For 8 crystals with the fluorite structure that contain hydrogen, minimum optical phonon frequency, volume per atom and maximum zone-centre phonon frequency without LO shift as calculated with MACE-MPA-0 using MACE. Mean atomic mass follows from the formula, not from the calculations.

| crystal | mean atomic mass (u) | min. optical phonon at Γ (cm⁻¹) | volume per atom (Å³) | max. phonon at Γ, no LO shift (cm⁻¹) |
|---|---|---|---|---|
| VH2 | 17.7 | 1162.68 | 6.23 | 1332.2 |
| NbH2 | 31.6 | 1095.14 | 7.86 | 1321.6 |
| TiH2 | 16.6 | 1048.84 | 7.09 | 1269.8 |
| ScH2 | 15.7 | 991.78 | 9.01 | 1226.2 |
| HfH2 | 60.2 | 963.60 | 8.76 | 1279.6 |
| YH2 | 30.3 | 890.31 | 11.86 | 1108.4 |
| SmH2 | 50.8 | 868.17 | 12.99 | 1079.0 |
| LaH2 | 47.0 | 835.79 | 14.78 | 990.5 |

Crystals with a larger volume per atom mostly have a lower minimum optical phonon frequency. An exception is NbH2: its volume per atom is larger than that of TiH2 (7.86 Å³ against 7.09 Å³), yet its minimum optical phonon frequency is higher (1095.14 cm⁻¹ against 1048.84 cm⁻¹). Volume per atom is largest for LaH2 (14.78 Å³) and smallest for VH2 (6.23 Å³).